## Computed mean nearest-neighbour distance and density of states near the Fermi level for a set of films that contain carbon

This memo collects calculated mean nearest-neighbour distance and density of states near the Fermi level for 12 films that contain carbon. The calculations were run with LDA in GPAW.

| crystal | crystal structure | film | mean nearest-neighbour distance (Å) | DOS within 0.2 eV of the Fermi level (states/eV per atom) |
|---|---|---|---|---|
| Si3Ge2C(100) | I-4m2 | 7.2 Å | 2.1236 | 0.229 |
| Ge3C(11-20) | R3m | 7.1 Å | 2.0707 | 0.257 |
| SiC(001) | rock salt | 8.1 Å | 2.0077 | 0.282 |
| Si2GeC(11-20) | R3m | 5.0 Å | 1.9831 | 0.301 |
| Ta2NbC3(10-10) | P-3m1 | 8.1 Å | 2.0613 | 0.378 |
| SiGe2C(11-20) | R3m | 5.3 Å | 1.9995 | 0.392 |
| ScZr2C3(001) | I4/mmm | 6.9 Å | 2.2467 | 0.471 |
| NbSiC2(10-10) | P6_3mc | 5.5 Å | 1.8695 | 0.471 |
| TaNbWC3(110) | I4mm | 8.8 Å | 2.0985 | 0.477 |
| RbC8(10-10) | P6/mmm | 8.5 Å | 1.5798 | 0.535 |
| Nb2GaC(10-10) | P6_3/mmc | 8.0 Å | 2.2578 | 0.664 |
| Co2C(001) | Pnnm | 7.1 Å | 1.8318 | 1.454 |

Knowing the mean nearest-neighbour distance of a crystal in this table says little about its density of states near the Fermi level. The largest mean nearest-neighbour distance in the table belongs to Nb2GaC(10-10) (2.2578 Å), and the smallest belongs to RbC8(10-10) (1.5798 Å).